Bulk modulus, minimum direct gap, density and Debye temperature of crystals of three elements

The following table holds calculated values. It gives the bulk modulus, minimum direct gap, density and Debye temperature for 14 crystals of three elements. The calculations used PBEsol in VASP 6.6.1.

```
crystal      structure  bulk modulus (GPa)  minimum direct gap (eV)  density (g/cm³)  elastic Debye temperature (K)
NaZnP     half-Heusler                55.2                     0.62             3.57                         297.48
K2AgBr3          P-3m1                23.9                     2.39             3.92                         136.01
Li2AgCl3          Immm                40.6                     3.51             3.52                         268.23
Ga2CdS4         spinel                82.1                     1.63             4.53                         301.00
Na3PSe4          I-43m                23.8                     0.98             3.64                         167.65
Cd2HgS3           Imm2                60.8                     0.45             5.77                         196.73
Ga4InP5             Cm                80.5                     1.42             4.33                         397.63
TaFeSb    half-Heusler               193.0                     1.55            11.66                         369.79
In4AsP3          P-4m2                63.9                     0.30             4.99                         278.76
Zn2FeH6          Fm-3m               109.2                     2.04             5.45                         451.00
ZrGeO4          I4_1/a               223.6                     4.02             6.06                         595.31
Ga2InN3           Immm               206.0                     0.49             7.79                         593.25
InTlS2          I4/mcm                32.9                     0.65             6.43                         175.56
Pb2SeS            Pmmn                56.8                     0.17             8.06                         216.76
```

Among these crystals, the Debye temperature is highest for ZrGeO4 (595.31 K). It is lowest for K2AgBr3 (136.01 K). In most cases, the crystal with the higher bulk modulus also has the higher Debye temperature. Cd2HgS3 and NaZnP form an exception. Cd2HgS3 has the higher bulk modulus of the two, with 60.8 GPa against 55.2 GPa. Its Debye temperature, however, is lower, with 196.73 K against 297.48 K. Of the crystals in the table, 3 contain gallium. For these, the Debye temperature averages 430.63 K. For the rest, it averages 286.66 K.